Computed mean nearest-neighbour distance, maximum zone-centre phonon frequency without LO shift and Poisson's ratio of crystals that contain tungsten

Here I collect 17 crystals that contain tungsten and give their mean nearest-neighbour distance, maximum zone-centre phonon frequency without LO shift and Poisson's ratio, each calculated with SevenNet-0 using SevenNet 0.13.0.

```
crystal           mean nearest-neighbour distance (Å)  max. phonon at Γ, no LO shift (cm⁻¹)  Poisson's ratio
WMo7N8 (Cm)                                     2.142                                 642.0           0.3250
TiW2CN2 (P-6m2)                                 2.182                                 722.9           0.3976
HfWO4 (P4/mmm)                                  2.195                                 566.4           0.3327
TaW6 (C2/m)                                     2.728                                 157.7           0.4397
WMo3C4 (Pmm2)                                   2.196                                 651.7           0.3318
W2MoN3 (Imm2)                                   2.178                                 505.5           0.3744
HfWN2 (P-6m2)                                   2.200                                 725.4           0.3897
TaNbW2 (P4/mmm)                                 2.810                                 172.6           0.4165
RuWO4 (I4_1md)                                  1.982                                 674.4           0.3840
NbW3 (P2/m)                                     2.744                                 189.9           0.4308
TiTaW2 (P4/mmm)                                 2.779                                 201.5           0.4172
RhW (WC type)                                   2.748                                 198.9           0.4208
CrW3C2N2 (Fmm2)                                 2.113                                 588.0           0.3851
VW3Si8 (Immm)                                   2.589                                 366.5           0.3564
W3MoO12 (P4/mmm)                                1.925                                 952.8           0.2792
WMo (CsCl type)                                 2.753                                 103.4           0.4713
NbWC (P4/nmm)                                   2.117                                 607.4           0.3673
```

On the whole, the mean nearest-neighbour distance is smaller where the maximum zone-centre phonon frequency without LO shift is higher, though not in every case. HfWN2 and CrW3C2N2 go against this: with 725.4 cm⁻¹ against 588.0 cm⁻¹, HfWN2 has the higher maximum zone-centre phonon frequency without LO shift, while its mean nearest-neighbour distance (2.200 Å) is larger than that of CrW3C2N2 (2.113 Å). Comparing TiTaW2 with TaW6 gives another exception. With 201.5 cm⁻¹ against 157.7 cm⁻¹, the maximum zone-centre phonon frequency without LO shift of TiTaW2 is higher, whereas its mean nearest-neighbour distance is larger: 2.779 Å against 2.728 Å.